Results for films with (11-20) faces: surface energy and band gap

We calculated the surface energy and band gap of 8 films with (11-20) faces with PBEsol, using VASP 6.6.1, and the results are given below.

```
crystal           crystal structure    film  surface energy (J/m²)  band gap (eV)
LiOsO3(11-20)                  R-3c  10.2 Å                  1.436           0.00
Al2CS(11-20)                    R3m   3.4 Å                  0.782           1.80
Hf2HC(11-20)                   R-3m   6.5 Å                  2.977           0.00
Zr3Hf(11-20)                  P-6m2   7.9 Å                  1.876           0.00
TiTaSi2(11-20)                 R-3m   3.6 Å                  2.005           0.00
Sn2PbSe3(11-20)               P-3m1   8.5 Å                  0.338           0.69
MgTe(11-20)                wurtzite  13.7 Å                  0.336           2.59
Si3GeSnC3(11-20)               P3m1   6.7 Å                  1.216           0.00
```

Of all entries, the surface energy was highest for Hf2HC(11-20) (2.977 J/m²) and lowest for MgTe(11-20) (0.336 J/m²). Where the surface energy was higher, the band gap was usually smaller.

This did not hold for Al2CS(11-20) and Sn2PbSe3(11-20). Al2CS(11-20) had a higher surface energy (0.782 J/m², against 0.338 J/m² for Sn2PbSe3(11-20)), and yet its band gap was larger: 1.80 eV against 0.69 eV. With almost equal surface energy (0.338 J/m² for Sn2PbSe3(11-20), 0.336 J/m² for MgTe(11-20)), the two differed clearly in band gap, at 0.69 eV and 2.59 eV.